For 8 sheets that contain bromine we calculated the minimum direct gap and layer spacing with r2SCAN+rVV10 in the unnamed plane-wave code, and the results are in the table below.

| crystal | form | minimum direct gap (eV) | layer spacing (Å) |
|---|---|---|---|
| NaLiNb2Br12 | 2 layers | 1.640 | 9.91 |
| PbBr2 | 2 layers | 3.166 | 6.33 |
| LiBiBr2Cl2 | 2 layers | 3.502 | 4.99 |
| MoTe4Br | 2 layers | 1.155 | 6.67 |
| AlBr3 | 2 layers | 4.492 | 6.22 |
| GeSnI2Br2 | 3 layers | 2.040 | 6.71 |
| HfBrN | 3 layers | 2.516 | 8.63 |
| Ti2BrN2Cl | 3 layers | 0.154 | 8.08 |

Of all crystals in the table, NaLiNb2Br12 has the largest layer spacing (9.91 Å) and LiBiBr2Cl2 the smallest layer spacing (4.99 Å). There is a rough trend that the minimum direct gap is smaller where the layer spacing is larger.

HfBrN and MoTe4Br do not follow this. The layer spacing of HfBrN is larger (8.63 Å versus 6.67 Å), but its minimum direct gap of 2.516 eV is larger than the 1.155 eV of MoTe4Br. NaLiNb2Br12 and Ti2BrN2Cl also go against the trend: the layer spacing of NaLiNb2Br12 is larger (9.91 Å against 8.08 Å), yet its minimum direct gap is larger (1.640 eV against 0.154 eV).